Volume per atom and formation energy for crystals that contain oxygen

The table lists 14 crystals that contain oxygen with their volume per atom and formation energy, calculated with SevenNet-0+D3(BJ) in SevenNet.

```
crystal      structure  volume per atom (Å³)  formation energy (eV/atom)
NaPH4O5         P2_1/m                   9.5                      -1.691
Ti2SiGeO8         Imm2                   9.6                      -2.618
ZrHfO4            R-3m                  11.0                      -3.491
CdCO3             R-3c                  11.7                      -1.432
SiGeCO6             P2                  12.4                      -1.759
Ti2SnPb3O9        Cmmm                  12.8                      -2.092
Sr2TiSnO6       P4/mmm                  12.8                      -2.812
La2YAlO6           R-3                  13.1                      -3.453
ZrTi2Pb3O9        Cmmm                  13.1                      -2.411
TaNbO5              P1                  13.2                      -2.653
LaScO3            P3m1                  13.8                      -3.469
Si3GeO8           P312                  16.1                      -2.535
GeO2            P6_222                  16.5                      -1.623
Ca12Si3GeO4       Pmm2                  20.4                      -1.621
```

CdCO3 has the highest formation energy (-1.432 eV/atom) and ZrHfO4 the lowest formation energy (-3.491 eV/atom). The formation energy is of no clear help in judging the volume per atom for these crystals.